**Computed densities of states near the Fermi level across crystals that contain oxygen**

The values below are densities of states near the Fermi level of 8 crystals that contain oxygen, computed with PBE+D2 as implemented in Quantum ESPRESSO 7.5. The crystal structures were relaxed beforehand with a different method, PBEsol. The mean atomic mass is not a calculated result but follows from the formula.

| crystal | structure | mean atomic mass (u) | DOS within 0.2 eV of the Fermi level (states/eV per atom) |
|---|---|---|---|
| Cd2FeAgO4 | P2/m | 56.57 | 0.26 |
| Sr2RhO4 | I4/mmm | 48.88 | 0.51 |
| RuO2 | rutile | 44.36 | 0.56 |
| CuO | P4_2/mmc | 39.77 | 0.55 |
| Sr2MnFeO6 | P4/mmm | 38.20 | 0.25 |
| ScNiO3 | P4mm | 30.33 | 0.29 |
| VO2 | rutile | 27.65 | 0.49 |
| V2O5 | I4/mmm | 25.98 | 0.29 |

Of all entries, RuO2 has the highest density of states near the Fermi level, 0.56 states/eV per atom, and Sr2MnFeO6 the lowest, 0.25 states/eV per atom. The density of states near the Fermi level does not follow the mean atomic mass in any clear way here.